The band gap and ionisation energy of 10 films with (001) faces were calculated with WC in GPAW 26.7.0, and the results are collected in the following table. Prior to these calculations, all structures were relaxed with PBEsol.

```
crystal,crystal structure,film,band gap (eV),ionisation energy (eV)
MnF2(001),rutile,9.9 Å,1.2,4.18
Mg2PbSe3(001),–,"9 Å, Mg at the surface",0.3,4.99
Si(001),diamond,"9.5 Å, H-capped",1.3,5.01
ZnO(001),rock salt,6.4 Å,0.8,5.16
AgAsO2(001),C2,12.6 Å,2.2,5.17
BaSnPbO4(001),–,"13 Å, Pb at the surface",2.3,5.18
Sc3Al2N5(001),–,"11 Å, Al at the surface",0.2,5.39
MgS(001),rock salt,10.4 Å,3.0,5.58
KF(001),rock salt,5.3 Å,5.2,5.98
SiO2(001),P4_12_12,5.3 Å,3.4,7.77
```

Among these crystals, SiO2(001) has the highest ionisation energy (7.77 eV) and MnF2(001) the lowest ionisation energy (4.18 eV). A larger band gap is, for most entries, accompanied by a higher ionisation energy. This does not apply to every pair. Si(001) has a larger band gap than Sc3Al2N5(001) (1.3 eV and 0.2 eV) and nevertheless a lower ionisation energy (5.01 eV and 5.39 eV).